We calculated the ionisation energy and band gap of 8 films that contain cadmium with optB86b-vdW, using VASP, and collected the results in this table. Before these calculations, all structures had been relaxed with PBEsol.

| crystal | crystal structure | film | ionisation energy (eV) | band gap (eV) |
|---|---|---|---|---|
| MgCd2S3(11-20) | P3m1 | 8.2 Å | 6.3 | 2.1 |
| Cd2SeS(11-20) | P3m1 | 8.4 Å | 6.1 | 1.7 |
| ZnCd4Se2S3(100) | Imm2 | 6.2 Å | 5.9 | 1.7 |
| ZnCdSeS(11-20) | R3m | 12.0 Å | 5.8 | 1.4 |
| CdPbSeS(11-20) | R3m | 6.1 Å | 5.3 | 2.0 |
| HgCdTe2(11-20) | P3m1 | 9.2 Å | 5.3 | 1.1 |
| CdPbTe2(11-20) | R-3m | 8.8 Å | 4.9 | 0.5 |
| CaCd2Sb2(10-11) | P-3m1 | 14.2 Å | 4.5 | 0.4 |

The highest ionisation energy in the table belongs to MgCd2S3(11-20), at 6.3 eV, and the lowest ionisation energy belongs to CaCd2Sb2(10-11), at 4.5 eV. On the whole, a higher ionisation energy goes along with a larger band gap in this table. Cd2SeS(11-20) doesn't follow this tendency: its ionisation energy is higher than that of CdPbSeS(11-20) (6.1 eV against 5.3 eV), yet its band gap is smaller (1.7 eV against 2.0 eV). The mean ionisation energy is 5.9 eV across the 5 crystals that contain sulfur, compared with 4.9 eV across the others.